Table of Drude plasma energy and lattice parameter a for crystals with the Heusler structure that contain germanium

Listed below are the Drude plasma energy and lattice parameter a of 6 crystals with the Heusler structure that contain germanium. All values were calculated with PBEsol using VASP.

```
crystal,Drude plasma energy (eV),a (Å)
LiAg2Ge,6.65,6.30
LiPd2Ge,7.03,5.99
ZnCo2Ge,4.28,5.66
MnCo2Ge,4.62,5.65
FeCo2Ge,5.94,5.65
MnFe2Ge,2.64,5.62
```

The Drude plasma energy mostly increases along with the lattice parameter a. An exception is ZnCo2Ge: its lattice parameter a is larger than that of FeCo2Ge (5.66 Å against 5.65 Å), yet its Drude plasma energy is lower (4.28 eV against 5.94 eV). The largest lattice parameter a in the table is found for LiAg2Ge (6.30 Å), the smallest for MnFe2Ge (5.62 Å).